Density and density of states near the Fermi level of crystals that contain silver

For 10 crystals that contain silver, density and density of states near the Fermi level were calculated with PBE using VASP. The results are tabulated below. With PBE, volumes usually come out slightly large and densities correspondingly slightly low.

| crystal | density (g/cm³) | DOS within 0.2 eV of the Fermi level (states/eV per atom) |
|---|---|---|
| Ag3Au (Cmmm) | 12.13 | 0.269 |
| Cu2AgSn (P2_1/m) | 9.02 | 0.281 |
| CuAg5Sn2 (Pmm2) | 9.34 | 0.289 |
| Li2Zn2AgAu (P-6m2) | 7.69 | 0.326 |
| CsYAg8 (C2/m) | 6.40 | 0.374 |
| GaAgSn (R3m) | 7.47 | 0.397 |
| Y2AlAg5 (R-3m) | 7.58 | 0.579 |
| Cd3CoAgPd3 (P4mm) | 9.98 | 0.667 |
| CoCu2Ag (Cmmm) | 9.20 | 0.851 |
| AlAgRe2 (P4/mmm) | 13.87 | 0.941 |

There is no evident relation between the density and the density of states near the Fermi level among the crystals listed. Cu2AgSn and CoCu2Ag match closely in density, at 9.02 g/cm³ and 9.20 g/cm³, while their density of states near the Fermi level values, 0.281 states/eV per atom and 0.851 states/eV per atom, are clearly apart.